This section collects minimum direct gaps for 10 crystals that contain aluminium. The values are results of G0W0@PBE calculations carried out with VASP. These calculations start from structures that had previously been relaxed with LDA. Note on the table: the mean atomic mass follows from the formula and is not an output of the calculations.

```
crystal    structure  minimum direct gap (eV)  mean atomic mass (u)
GaAlN2          P3m1                     4.49                 31.18
ScAlGa2S6         R3                     2.22                 40.37
Sr2NbAlO6     P4/mmm                     2.90                 39.11
GaAlAs2         P3m1                     1.71                 61.64
Al3In2As5        R3m                     1.55                 68.52
GaAlP2         P-4m2                     2.27                 39.66
Al2InN3         P3m1                     2.29                 35.13
AlIn3P4        P-43m                     2.00                 61.92
GaAlSb2         P3m1                     0.85                 85.06
GaAlP2          P3m1                     2.65                 39.66
```

Of all entries, GaAlSb2 shows the smallest minimum direct gap, 0.85 eV, and GaAlN2 the largest, 4.49 eV. There is a general tendency for the minimum direct gap to be smaller in crystals whose mean atomic mass is higher. An exception is found in Sr2NbAlO6 and Al2InN3. The mean atomic mass is 39.11 u for Sr2NbAlO6 and 35.13 u for Al2InN3, so Sr2NbAlO6 has the higher mean atomic mass, while its minimum direct gap, 2.90 eV, is larger than that of Al2InN3, 2.29 eV. The series GaAlN2 4.49 eV, GaAlP2 (P3m1) 2.65 eV, GaAlAs2 1.71 eV, GaAlSb2 0.85 eV replaces one element by the next one down the same group, and the minimum direct gap decreases with every step.